**Results: volume per atom and density for crystals of space group P6_3/mmc**

For 6 crystals of space group P6_3/mmc I calculated the volume per atom and density with PBE, using the unnamed code. The results are in the table. The mean atomic mass needs no calculation beyond the formula itself.

| crystal | volume per atom (Å³) | density (g/cm³) | mean atomic mass (u) |
|---|---|---|---|
| K3Pd | 42.0 | 2.21 | 55.93 |
| AlSbSe3 | 27.4 | 4.67 | 77.13 |
| Ca2Sn2N | 23.9 | 4.61 | 66.32 |
| Cl | 23.2 | 2.53 | 35.45 |
| Ru2Mo | 14.5 | 11.42 | 99.36 |
| TaN | 10.8 | 14.98 | 97.48 |

On the whole, the volume per atom is smaller where the density is higher. An exception is AlSbSe3: its density is higher than that of Cl (4.67 g/cm³ against 2.53 g/cm³), yet its volume per atom is larger (27.4 Å³ against 23.2 Å³). Density is mean atomic mass divided by volume per atom. For AlSbSe3 the volume per atom is larger than for Cl, but the mean atomic mass is higher as well, 77.13 u against 35.45 u. This outweighs the volume, so AlSbSe3 comes out denser. K3Pd has the largest volume per atom in the table, 42.0 Å³, and TaN has the smallest volume per atom, 10.8 Å³.